### Data on crystals of space group Immm: maximum zone-centre phonon frequency without LO shift, effective electron mass and Young's modulus

The table below gives the maximum zone-centre phonon frequency without LO shift, effective electron mass and Young's modulus of 8 crystals of space group Immm, calculated with PBEsol in the unnamed code.

```
crystal    max. phonon at Γ, no LO shift (cm⁻¹)  electron mass (mₑ)  Young's modulus (GPa)
Sc4GaN5                                   658.4                0.27                 352.04
SrCa2O3                                   534.4                0.38                  73.23
KNa2Cl3                                   211.9                0.41                  31.16
Sr2CaF6                                   345.7                0.52                  92.26
Y2Se3                                     204.8                0.38                  63.05
Hf2SiSnO8                                 805.1                0.39                 260.39
Hf2GeSnO8                                 777.9                0.33                 259.49
Y3In2N5                                   570.1                0.14                 257.47
```

There is a general tendency for a higher maximum zone-centre phonon frequency without LO shift to be accompanied by a higher Young's modulus. Compare SrCa2O3 with Sr2CaF6: the maximum zone-centre phonon frequency without LO shift is 534.4 cm⁻¹ for SrCa2O3 and 345.7 cm⁻¹ for Sr2CaF6, so higher for SrCa2O3, whereas the Young's modulus of SrCa2O3, 73.23 GPa, is lower than that of Sr2CaF6, 92.26 GPa.